# Results for films that contain sodium: ionisation energy, electron affinity and band gap

The table below lists the ionisation energy, electron affinity and band gap of 7 films that contain sodium, which I calculated with PBE in GPAW 26.7.0. Before these calculations, I relaxed all structures with PBEsol.

| crystal | crystal structure | film | ionisation energy (eV) | electron affinity (eV) | band gap (eV) |
|---|---|---|---|---|---|
| NaSi2(001) | P4_132 | 6.4 Å | 4.1 | 3.9 | 0.2 |
| Na3Bi(0001) | P6_3/mmc | 9.6 Å | 2.8 | 2.7 | 0.2 |
| Na5Br2Cl3(001) | C2/m | 12.8 Å | 6.6 | 2.1 | 4.5 |
| Na2SO4(001) | Fddd | 15.4 Å | 7.0 | 2.1 | 4.9 |
| Na2PS3(110) | C2/m | 5.6 Å | 5.0 | 2.0 | 3.0 |
| NaC(110) | I4_1/acd | 11.8 Å | 4.9 | 1.7 | 3.2 |
| Na2Li3I5(001) | – | 15 Å, Na at the surface | 5.7 | 1.6 | 4.1 |

Looking at the band gaps and ionisation energies together, a larger band gap is mostly accompanied by a higher ionisation energy. This does not hold for NaC(110) and Na2PS3(110). Although the band gap of NaC(110) is larger (3.2 eV compared with 3.0 eV), its ionisation energy of 4.9 eV is lower than the 5.0 eV of Na2PS3(110).